We calculate the densities of 11 crystals that contain silicon with PBE, running VASP 6.6.1, and collect the results in this table. The mean atomic mass column needs only the formula of each crystal, not a calculation.

```
crystal   structure  density (g/cm³)  mean atomic mass (u)
Hf4Si         Im-3m             10.4                   148
Mo3Si        I4/mmm              8.8                    79
Si3Ge2       I4/mmm              4.6                    46
MoSiP3         P3m1              3.8                    43
Si3Ge          Pmm2              3.1                    39
Si3Ge    Cu3Au type              4.1                    39
AlSi2         P-4m2              2.7                    28
SiF       CsCl type              2.8                    24
SiO           P2_13              2.7                    22
SiC            Cmcm              3.3                    20
SiO2           Pbam              2.7                    20
```

A higher density generally goes with a higher mean atomic mass in this table. SiC and AlSi2 run against this tendency: SiC has the higher density (3.3 g/cm³ against 2.7 g/cm³), yet its mean atomic mass is lower (20 u against 28 u). The heavier atoms of AlSi2 would raise its density, but each occupies 17.17 Å³, while each atom of SiC occupies 10.12 Å³. That difference in volume makes AlSi2 the less dense crystal.

Expect slightly low densities here: PBE usually gives volumes a little larger than measured.